A table of mean nearest-neighbour distance and formation energy for crystals of space group P-62m

Using UPET with PET-MAD-S 1.6+D3(BJ), we obtained the mean nearest-neighbour distance and formation energy of 6 crystals of space group P-62m, listed below. We list the mean atomic mass for reference. It follows from the formula.

```
crystal     mean nearest-neighbour distance (Å)  formation energy (eV/atom)  mean atomic mass (u)
K5NaS3                                    2.941                      -1.182                  35.0
K5LiS3                                    2.801                      -1.261                  33.2
K5CuS3                                    2.760                      -1.083                  39.5
CaLiP                                     2.744                      -1.230                  26.0
CaAgP                                     2.742                      -0.910                  59.6
SrLi2HfGe2                                2.736                      -0.572                  70.9
```

The formation energy and the mean nearest-neighbour distance broadly move in opposite directions: where the formation energy is higher, the mean nearest-neighbour distance is mostly smaller. For K5NaS3 and K5LiS3 the pattern is reversed: K5NaS3 leads in formation energy (-1.182 eV/atom against -1.261 eV/atom), yet its mean nearest-neighbour distance is larger (2.941 Å against 2.801 Å). The mean nearest-neighbour distance is largest for K5NaS3 (2.941 Å) and smallest for SrLi2HfGe2 (2.736 Å).